This table holds calculated band gaps for 10 crystals that contain tellurium. The method was OFR2, and the program was VASP. Before these calculations, all structures had been relaxed with r2SCAN+rVV10. The mean atomic masses are fixed by the formulas and were not calculated.

| crystal | band gap (eV) | mean atomic mass (u) |
|---|---|---|
| Bi2Te2Se (R-3m) | 0.418 | 150.4 |
| SnSb2Te4 (R-3m) | 0.323 | 124.7 |
| Ge3Bi2Te4Se2 (R3m) | 0.000 | 118.6 |
| GeSb4Te6S (P-3m1) | 0.280 | 113.1 |
| In4GeTe6S (P-3m1) | 0.000 | 110.8 |
| As2Te2Se (R-3m) | 0.494 | 96.8 |
| Ga4GeTe6S (P-3m1) | 0.000 | 95.8 |
| Sc2Ge3Te4Se2 (R3m) | 0.000 | 88.7 |
| Ge2TeSe (Pmc2_1) | 0.649 | 88.0 |
| Sc2Te2Se (R-3m) | 0.382 | 84.8 |

The mean atomic mass hardly separates Sc2Ge3Te4Se2 (88.7 u) from Ge2TeSe (88.0 u). Their band gaps, 0.000 eV and 0.649 eV, are clearly apart. In these data, band gap does not follow mean atomic mass in any clear way. Mean band gap: 0.155 eV for the 6 crystals that contain germanium, 0.404 eV for the others.